# Crystals that contain sulfur and their mean nearest-neighbour distance and density

The mean nearest-neighbour distance and density of 8 crystals that contain sulfur were calculated with PBE in GPAW, and the results are collected in the following table. No calculation is needed for the mean atomic mass, which follows from the composition given by the formula.

```
crystal            structure  mean atomic mass (u)  mean nearest-neighbour distance (Å)  density (g/cm³)
HgPb5Te3S3              P3m1                   143                                2.890             6.11
K2Pb2CS                 P3m1                    89                                2.769             5.08
K2Sn2CS                 P3m1                    60                                2.689             3.88
NaMoS3      cubic perovskite                    43                                2.567             3.35
GaInS3              P6_3/mmc                    56                                2.485             4.25
Li2S            antifluorite                    15                                2.479             1.63
AlCuS2                   R3m                    39                                2.251             3.36
KNaH2S2                 Pccm                    21                                1.914             1.43
```

- HgPb5Te3S3 and KNaH2S2 mark the two ends of the density range, at 6.11 g/cm³ and 1.43 g/cm³ respectively.
- Density and mean atomic mass are positively correlated in this set: crystals whose density is higher mostly have a higher mean atomic mass.
- The trend does not hold for GaInS3 and K2Sn2CS. Although the density of GaInS3, 4.25 g/cm³, is higher than that of K2Sn2CS, 3.88 g/cm³, the mean atomic mass of GaInS3 (56 u) is lower than that of K2Sn2CS (60 u).
- K2Sn2CS has heavier atoms than GaInS3 but is nonetheless less dense. The reason is the volume per atom, which is 25.7 Å³ for K2Sn2CS and 21.9 Å³ for GaInS3. The larger volume more than compensates for the heavier atoms.